# Calculated change in volume per atom and distance to the site's neighbours of boron-doped crystals

Below are calculated change in volume per atom and distance to the site's neighbours for 6 boron-doped crystals. The values come from rev-vdW-DF2 calculations run in VASP 6.6.1.

| crystal | crystal structure | defect | change in volume (%) | mean distance to neighbours (Å) |
|---|---|---|---|---|
| CrSiTe3 | R-3 | B-doped, cell of 30 atoms | -4.00 | 2.20 |
| ScGe2SbTe5 | P3m1 | B-doped, cell of 36 atoms | -0.43 | 2.82 |
| Ge2As2Te5 | P-3m1 | B-doped, cell of 36 atoms | -0.10 | 2.81 |
| GeSb2S4 | R3m | B-doped, cell of 28 atoms | 1.89 | 1.83 |
| C | R-3m | B-doped, −0.75% biaxial strain in the (0001) plane, cell of 32 atoms | -0.30 | 1.47 |
| GeSb2Te4 | R3m | B-doped, cell of 28 atoms | 0.00 | 2.22 |

The change in volume per atom does not follow the distance to the site's neighbours in any clear way. The largest change in volume per atom belongs to B-doped GeSb2S4 and the smallest change in volume per atom to B-doped CrSiTe3.